### Minimum direct gaps of crystals that contain yttrium

Calculations with PBE, performed in FLEUR MaX-R8.1, provide the minimum direct gaps of the 7 crystals that contain yttrium tabulated below. Prior to these calculations, the structures had been relaxed with PBEsol. Unlike the other columns, the mean atomic mass is derived from the formula alone and not from the calculations.

| crystal | minimum direct gap (eV) | mean atomic mass (u) |
|---|---|---|
| YInCu2O4 (C2/m) | 1.3 | 49.35 |
| YSc4AlN6 (Pm) | 0.2 | 31.65 |
| RbYTe2 (P6_3/mmc) | 2.1 | 107.39 |
| Y2O3 (Ia-3) | 4.3 | 45.16 |
| YScAl2N4 (Pmmm) | 0.8 | 30.48 |
| Y2ScAlN4 (R3m) | 1.1 | 38.22 |
| LaY3O6 (R3) | 4.6 | 50.16 |

The crystals LaY3O6 and YSc4AlN6 mark the two ends of the range in minimum direct gap, with 4.6 eV and 0.2 eV, respectively. As a rule, though not without exceptions, a larger minimum direct gap is accompanied by a higher mean atomic mass. A counterexample is provided by Y2O3 and YInCu2O4. The former has the larger minimum direct gap, 4.3 eV as opposed to 1.3 eV, but the lower mean atomic mass, 45.16 u as opposed to 49.35 u. A comparison of group means shows that the 3 crystals that contain scandium average 0.7 eV in minimum direct gap, and the others 3.1 eV.